## Computed lattice parameter c and density for crystals of space group I-42d

The lattice parameter c and density of 14 crystals of space group I-42d were computed with TM. VASP was used for all runs, and the table shows the results.

```
crystal    c (Å)  density (g/cm³)
GaAuTe2  12.1169              7.4
InAuS2   11.4095              6.5
GaAgTe2  11.9721              6.0
ZnGeSb2  12.0770              5.7
GaCuSe2  11.0456              5.6
ZnGeAs2  11.1413              5.4
InAgS2   11.1883              4.9
SrSiAs2   7.7455              4.5
ZnGeP2   10.6625              4.2
CaSiAs2   7.8223              3.9
MgSiAs2  10.5256              3.6
LiInS2   11.1670              3.5
GeS2      8.9927              3.3
SiS2      8.5624              2.4
```

GaAuTe2 has the largest lattice parameter c in the table, 12.1169 Å. SrSiAs2 has the smallest, 7.7455 Å. The lattice parameter c and the density tend to rise together. A larger lattice parameter c usually comes with a higher density. Compare LiInS2 with SrSiAs2. The lattice parameter c is 11.1670 Å for LiInS2 and 7.7455 Å for SrSiAs2. The density is 3.5 g/cm³ for LiInS2 and 4.5 g/cm³ for SrSiAs2, so it is lower for the crystal with the larger lattice parameter c. Likewise, ZnGeSb2 and InAuS2 run against the tendency. For ZnGeSb2, the lattice parameter c is 12.0770 Å and the density is 5.7 g/cm³. For InAuS2, the values are 11.4095 Å and 6.5 g/cm³. So ZnGeSb2 has the larger lattice parameter c but the lower density. Only one element differs along MgSiAs2 10.5256 Å, CaSiAs2 7.8223 Å, SrSiAs2 7.7455 Å, each time one row further down the group. Each step lowers the lattice parameter c.